**Calculated substitution energy, density of states near the Fermi level, distance to the site's neighbours and change in volume per atom for mercury-doped crystals that contain aluminium**

The numbers in this table are calculated, not measured: substitution energy, density of states near the Fermi level, distance to the site's neighbours and change in volume per atom for 7 mercury-doped crystals that contain aluminium, from PBEsol runs in the unnamed plane-wave code.

```
crystal   crystal structure                      defect  substitution energy (eV)  DOS within 0.4 eV of the Fermi level (states/eV per atom)  mean distance to neighbours (Å)  change in volume (%)
Al2GaCo3             P4/mmm  Hg-doped, cell of 24 atoms                      2.14                                                      0.535                            2.558                 2.636
TaAlCo2             Heusler  Hg-doped, cell of 32 atoms                      1.88                                                      0.551                            2.648                 1.056
TiAl2              I4_1/amd  Hg-doped, cell of 24 atoms                      0.62                                                      0.467                            2.838                 1.236
Al5Mo                  R-3c  Hg-doped, cell of 48 atoms                      0.91                                                      0.235                            2.838                 0.906
TaAl3                I4/mmm  Hg-doped, cell of 36 atoms                      1.15                                                      0.211                            2.854                 1.231
TaNbAl6                C2/m  Hg-doped, cell of 48 atoms                      1.20                                                      0.190                            2.856                 0.943
Al7Si                P4/mmm  Hg-doped, cell of 64 atoms                      0.19                                                      0.408                            2.884                 0.878
```

Hg-doped Al2GaCo3 comes out with the highest substitution energy, 2.14 eV. The lowest substitution energy belongs to Hg-doped Al7Si, at 0.19 eV. There is a general tendency for a higher substitution energy to come with a smaller distance to the site's neighbours. Not every pair follows it. For Hg-doped TaNbAl6 the substitution energy is 1.20 eV and for Hg-doped TiAl2 it is 0.62 eV, but the distance to the site's neighbours of Hg-doped TaNbAl6 (2.856 Å) is larger than that of Hg-doped TiAl2 (2.838 Å). The defect energies listed are for neutral defects, with the pure elements as the source and sink of atoms.